**Minimum direct gap and effective hole mass of selected crystals that contain copper**

The minimum direct gap and effective hole mass of 14 crystals that contain copper were calculated with HSE06, using VASP, and are collected in the table. The crystal structures had previously been relaxed with r2SCAN. The mean atomic mass is fixed by the formula and is not an output of the calculations.

```json
[
  {"crystal": "Na2CuPS4 (I-4)", "mean atomic mass (u)": 34, "minimum direct gap (eV)": 3.5, "hole mass (mₑ)": 1.575},
  {"crystal": "Li2CuPS4 (I-4)", "mean atomic mass (u)": 30, "minimum direct gap (eV)": 3.4, "hole mass (mₑ)": 1.138},
  {"crystal": "CuAg2PS4 (I-4)", "mean atomic mass (u)": 55, "minimum direct gap (eV)": 2.5, "hole mass (mₑ)": 0.837},
  {"crystal": "ZnCuAgSiS4 (I-4)", "mean atomic mass (u)": 49, "minimum direct gap (eV)": 2.4, "hole mass (mₑ)": 0.558},
  {"crystal": "TiZnCuAgS4 (I-4)", "mean atomic mass (u)": 52, "minimum direct gap (eV)": 2.0, "hole mass (mₑ)": 1.447},
  {"crystal": "Al4Cu2AsPSe4 (C222)", "mean atomic mass (u)": 55, "minimum direct gap (eV)": 1.9, "hole mass (mₑ)": 0.429},
  {"crystal": "Al2CuAsSe2 (I-4m2)", "mean atomic mass (u)": 58, "minimum direct gap (eV)": 1.8, "hole mass (mₑ)": 0.390},
  {"crystal": "ZnCuAgGeS4 (I-4)", "mean atomic mass (u)": 55, "minimum direct gap (eV)": 1.6, "hole mass (mₑ)": 0.433},
  {"crystal": "CuAu2PS4 (I-4)", "mean atomic mass (u)": 77, "minimum direct gap (eV)": 1.6, "hole mass (mₑ)": 0.707},
  {"crystal": "Cu2SiSe3 (Cc)", "mean atomic mass (u)": 65, "minimum direct gap (eV)": 1.4, "hole mass (mₑ)": 0.330},
  {"crystal": "CuSiAsS (R3m)", "mean atomic mass (u)": 50, "minimum direct gap (eV)": 1.3, "hole mass (mₑ)": 0.374},
  {"crystal": "MgCu2GeTe4 (I-4)", "mean atomic mass (u)": 92, "minimum direct gap (eV)": 0.8, "hole mass (mₑ)": 0.207},
  {"crystal": "CaCu2GeTe4 (I-4)", "mean atomic mass (u)": 94, "minimum direct gap (eV)": 0.7, "hole mass (mₑ)": 0.308},
  {"crystal": "CdCu2GeTe4 (I-4)", "mean atomic mass (u)": 103, "minimum direct gap (eV)": 0.6, "hole mass (mₑ)": 0.151}
]
```

- At 1.575 mₑ, the effective hole mass of Na2CuPS4 is the largest in the table. That of CdCu2GeTe4, 0.151 mₑ, is the smallest.
- The minimum direct gap and the effective hole mass tend to rise together.
- The tendency does not hold for Al4Cu2AsPSe4 and CuAu2PS4. Although Al4Cu2AsPSe4 has the larger minimum direct gap of the two (1.9 eV, 1.6 eV), its effective hole mass of 0.429 mₑ is smaller than the 0.707 mₑ of CuAu2PS4.
- Averaged over the 8 crystals that contain sulfur, the effective hole mass is 0.884 mₑ, against 0.302 mₑ for the rest.